# Computed density and volume per atom for crystals that contain tin

In this section I turn to 12 crystals that contain tin. Their density and volume per atom, as listed below, come from calculations with rigid-ion Morse that I carried out in LAMMPS 22 Jul 2025. The mean atomic mass in the table is not a result of the calculations. It follows directly from the chemical formula.

| crystal | structure | mean atomic mass (u) | density (g/cm³) | volume per atom (Å³) |
|---|---|---|---|---|
| Li4SnO4 | Cmcm | 23.4 | 3.684 | 10.541 |
| SnSiO4 | P-6m2 | 35.1 | 2.590 | 22.521 |
| SnSiO4 | P312 | 35.1 | 2.882 | 20.239 |
| Ge3SnO8 | C2/m | 38.7 | 6.429 | 10.000 |
| SiGeSn2O8 | Cmm2 | 38.8 | 6.231 | 10.352 |
| Mg2Zn2GeSn3O12 | R3 | 40.0 | 6.066 | 10.951 |
| Zn2GeSnO6 | Ima2 | 41.8 | 4.540 | 15.293 |
| SiSn3O8 | Pmmm | 42.7 | 6.409 | 11.060 |
| ZrSn3O8 | Fmm2 | 47.9 | 2.548 | 31.250 |
| SnO2 | Pbcn | 50.2 | 7.040 | 11.849 |
| Sr3Sn2O7 | I4/mmm | 51.0 | 5.890 | 14.386 |
| BaSnO3 | I4/m | 60.8 | 6.055 | 16.676 |

- There is a tendency, though not a strict one, for the volume per atom to decrease as the density increases.
- A counterexample: SnO2 (density 7.040 g/cm³, volume per atom 11.849 Å³) and Li4SnO4 (density 3.684 g/cm³, volume per atom 10.541 Å³). The density of SnO2 is higher, yet its volume per atom is larger.
- Despite the larger volume per atom, SnO2 is denser than Li4SnO4. The reason is the mean atomic mass, 50.2 u for SnO2 and 23.4 u for Li4SnO4.
- The 4 crystals that contain germanium have a mean volume per atom of 11.649 Å³, the others one of 17.315 Å³.